This table holds calculated elastic constant C12, elastic constant C11 and mean nearest-neighbour distance for 6 crystals that contain silver. The method was EAM, run in LAMMPS 22 Jul 2025.

```
crystal	structure	C12 (GPa)	C11 (GPa)	mean nearest-neighbour distance (Å)
AgW3	R-3m	185.30	421.7	2.7506
AlCoAg	half-Heusler	99.20	93.2	2.5741
AgAu	P4/mmm	94.95	211.4	2.8352
Cu4Ag5	I4/mmm	70.19	178.7	2.6704
Co2Cu2Ag	R-3m	100.70	189.2	2.5340
CoCuAg	P3m1	105.20	199.2	2.5840
```

The largest mean nearest-neighbour distance belongs to AgAu, with 2.8352 Å. The smallest mean nearest-neighbour distance belongs to Co2Cu2Ag, with 2.5340 Å. Crystals with a larger mean nearest-neighbour distance tend to have a higher elastic constant C11 as well. The rule is not strict. Compare AlCoAg and Co2Cu2Ag. AlCoAg has the larger mean nearest-neighbour distance, 2.5741 Å against 2.5340 Å. But its elastic constant C11, 93.2 GPa, is lower than the 189.2 GPa of Co2Cu2Ag.